## Calculated mean nearest-neighbour distance, band gap and electron affinity for films that contain oxygen

The table lists the mean nearest-neighbour distance, band gap and electron affinity of 11 films that contain oxygen. All values were calculated with PBE in VASP.

| crystal | crystal structure | film | mean nearest-neighbour distance (Å) | band gap (eV) | electron affinity (eV) |
|---|---|---|---|---|---|
| GaInCu2O4(11-20) | P-3m1 | 4.8 Å | 1.884 | 0.295 | 4.4 |
| TiO2(100) | P4_2/mnm | 11.6 Å | 1.888 | 2.033 | 5.6 |
| NbCrO4(110) | I4_1md | 9.4 Å | 1.900 | 0.842 | 5.2 |
| SiSnSeO3(100) | – | 9 Å, Se at the surface | 1.907 | 0.466 | 4.7 |
| Ta2O5(110) | Cmmm | 14.9 Å | 1.922 | 2.309 | 4.1 |
| MgZn2CdO4(010) | Cm | 8.4 Å | 1.978 | 1.306 | 4.5 |
| ZrTiO4(001) | P2_1 | 15.4 Å | 1.980 | 2.630 | 1.6 |
| Y2O3(0001) | R-3c | 7.6 Å | 2.164 | 2.598 | 1.4 |
| Ba2HfO4(001) | I4/mmm | 13.5 Å | 2.291 | 2.655 | 1.0 |
| NaGdO2(001) | I4_1/amd | 10.6 Å | 2.303 | 2.440 | 1.4 |
| BaO(110) | rock salt | 11.9 Å | 2.568 | 1.546 | 1.1 |

The mean nearest-neighbour distance and the electron affinity tend to move in opposite directions. A larger mean nearest-neighbour distance is mostly found with a smaller electron affinity. NbCrO4(110) is an exception. Its mean nearest-neighbour distance is larger than that of GaInCu2O4(11-20) (1.900 Å against 1.884 Å). Yet its electron affinity, 5.2 eV, is larger than that of GaInCu2O4(11-20), 4.4 eV. The mean nearest-neighbour distance is almost equal for MgZn2CdO4(010) (1.978 Å) and ZrTiO4(001) (1.980 Å). The electron affinity, however, is 4.5 eV for MgZn2CdO4(010) and 1.6 eV for ZrTiO4(001).